Band gaps of crystals of space group Imm2

We calculate the band gaps of 8 crystals of space group Imm2 with LDA, running SIESTA, and collect the results in this table. The crystal structures come from an earlier relaxation with PBE+D3(BJ). The formula alone fixes the mean atomic mass, so this column is not a calculated result.

```
crystal    band gap (eV)  mean atomic mass (u)
Al4B4P5N3           0.00                  21.8
AlB3As4             0.00                  44.9
InB3N4              0.00                  25.4
Re2TeS3             0.00                  99.4
AlIn3N4             0.15                  53.4
WMo3Se8             0.76                  92.0
WSeS                0.82                  98.3
Ga3AlN4             1.48                  36.5
```

Averaged over the 3 crystals that contain boron, the band gap comes to 0.00 eV. The other crystals give a mean of 0.64 eV. Knowing the band gap of a crystal here tells little about its mean atomic mass.